The values of longitudinal speed of sound, Debye temperature and minimum direct gap in this table are calculated, not measured. They come from PBEsol runs in VASP for 13 crystals that contain carbon.

\begin{tabular}{lrrrr}
\hline
crystal & structure & longitudinal speed of sound (km/s) & elastic Debye temperature (K) & minimum direct gap (eV) \\
\hline
CaSe3C & R-3c & 3.50 & 182.2 & 1.081 \\
BiCN2F & Cmcm & 4.30 & 343.2 & 1.497 \\
GeCS4 & I-4 & 4.71 & 350.9 & 2.071 \\
ZnCS3 & R-3c & 5.45 & 366.2 & 0.998 \\
CdCO3 & R-3c & 5.49 & 393.3 & 3.694 \\
CdSiCS & P3m1 & 6.42 & 473.7 & 0.756 \\
CaCO3 & R-3c & 6.76 & 501.1 & 5.097 \\
VAlC2 & R3m & 8.45 & 617.2 & 1.450 \\
HfSi4C5 & I-4 & 8.16 & 669.5 & 1.903 \\
Si2SnC3 & Cmc2\_1 & 8.86 & 781.8 & 2.446 \\
Si4SnC5 & Imm2 & 9.81 & 890.2 & 0.918 \\
SiC & Imm2 & 11.11 & 976.9 & 1.032 \\
SiC3 & Imm2 & 13.86 & 1450.7 & 1.045 \\
\hline
\end{tabular}

Crystals with a higher longitudinal speed of sound mostly have a higher Debye temperature as well. The tendency has exceptions. Compare VAlC2 with HfSi4C5. The longitudinal speed of sound of VAlC2 is higher, at 8.45 km/s versus 8.16 km/s. Its Debye temperature, at 617.2 K versus 669.5 K, is lower all the same.

Of all entries, SiC3 shows the highest longitudinal speed of sound (13.86 km/s). The lowest longitudinal speed of sound belongs to CaSe3C (3.50 km/s). Split the table into the 6 crystals that contain silicon and the rest. The mean longitudinal speed of sound is 9.70 km/s for the first group and 5.52 km/s for the second.